For 10 crystals that contain nitrogen, band gaps were calculated with LDA in Quantum ESPRESSO, and the table gives the results. The crystal structures were relaxed beforehand with HSE06. Unlike the other columns, mean atomic mass is taken from the formula, not calculated.

```
crystal   structure  band gap (eV)  mean atomic mass (u)
HfPbN2       P4/nmm           0.68                 103.4
Sc2GaN3        C2/c           0.84                  33.6
BaHfN2       P4/nmm           1.20                  86.0
BaTaNO2        P4mm           1.20                  72.9
Sc2InN3        C2/c           1.27                  41.1
CaHfN2       P4/nmm           1.73                  61.6
AlBN2           R3m           3.10                  16.5
Si3Ge3N8         R3           3.19                  29.6
HfSi5N8         I-4           3.36                  30.8
SrN6           Fddd           3.65                  24.5
```

A larger band gap tends to go with a lower mean atomic mass, with some exceptions. An exception is CaHfN2. Its band gap, 1.73 eV, is larger than that of Sc2GaN3, 0.84 eV, but its mean atomic mass, 61.6 u, is higher than the 33.6 u of Sc2GaN3. HfSi5N8 and AlBN2 are also an exception: HfSi5N8 has the larger band gap (3.36 eV against 3.10 eV), yet its mean atomic mass is higher (30.8 u against 16.5 u). The largest band gap is that of SrN6, at 3.65 eV, and the smallest is that of HfPbN2, at 0.68 eV.

Calculated band gaps at the LDA level are usually smaller than measurements.